We list below the density of states near the Fermi level, Fermi velocity and degree of spin polarisation near the Fermi level of 8 crystals that contain nickel. None of these numbers is measured: all come from PBEsol calculations run in VASP 6.6.1.

\begin{tabular}{lrrr}
\hline
crystal & DOS within 0.2 eV of the Fermi level (states/eV per atom) & mean Fermi velocity (×10⁵ m/s) & degree of spin polarisation (\%) \\
\hline
MnCoNi2 (Pmmm) & 1.22 & 2.129 & 5.0 \\
ZnNiPd2 (Pmm2) & 0.96 & 2.656 & 37.1 \\
MnFeNi2 (Pmmm) & 1.26 & 2.236 & 39.1 \\
FeCo2Ni (P2/m) & 0.88 & 2.984 & 59.7 \\
FeNi3 (R-3m) & 1.21 & 2.683 & 64.6 \\
Ni2Au (I4/mmm) & 1.29 & 2.489 & 66.9 \\
CoNiCu (Imm2) & 1.19 & 2.307 & 74.0 \\
Ni3Pt (Imm2) & 1.82 & 1.868 & 76.8 \\
\hline
\end{tabular}

Crystals with a higher Fermi velocity mostly have a lower density of states near the Fermi level. Ni2Au and MnCoNi2 go against this. Although Ni2Au has the higher Fermi velocity of the two (2.489 ×10⁵ m/s and 2.129 ×10⁵ m/s), its density of states near the Fermi level of 1.29 states/eV per atom is higher than the 1.22 states/eV per atom of MnCoNi2. The density of states near the Fermi level is highest for Ni3Pt, at 1.82 states/eV per atom, and lowest for FeCo2Ni, at 0.88 states/eV per atom.